This section reports the volume per atom, density, density of states near the Fermi level and formation energy of 15 crystals of space group I4/mmm that contain tungsten. The values were computed at the HSE06 level using the unnamed plane-wave code.

```
crystal,volume per atom (Å³),density (g/cm³),DOS within 0.2 eV of the Fermi level (states/eV per atom),formation energy (eV/atom)
Ti3WC4,9.9,7.84,0.219,-0.826
Ni8W,10.9,11.04,0.552,0.138
Cu8W,12.5,10.18,0.352,0.247
Ru8W,13.6,13.51,0.865,0.120
W3Si4,13.7,11.51,0.145,-0.311
V2W,13.9,11.36,0.966,-0.049
VW2,14.8,15.65,0.405,-0.108
WGe2,14.9,12.19,0.108,0.055
Pt2W,15.3,20.73,0.217,-0.275
W2Mo3,15.6,13.98,0.414,-0.004
W3As4,15.7,12.86,0.519,0.182
TaW5Mo2,15.9,16.86,0.337,-0.056
Ti2TaW5,16.0,15.50,0.923,0.039
TaNb2W5,16.4,16.25,0.445,-0.065
Nb2W,17.0,12.02,0.861,-0.024
```

The density ranges from 7.84 g/cm³ for Ti3WC4 to 20.73 g/cm³ for Pt2W. Where the volume per atom is larger, the density is mostly higher too. The tendency does not hold for Nb2W and VW2. Of the two, Nb2W has the larger volume per atom, at 17.0 Å³ compared with 14.8 Å³. Its density, however, is lower: 12.02 g/cm³ compared with 15.65 g/cm³. The density of a crystal is its mean atomic mass divided by its volume per atom. With the mass in u and the volume in Å³, multiplying this quotient by 1.6605 gives the density in g/cm³.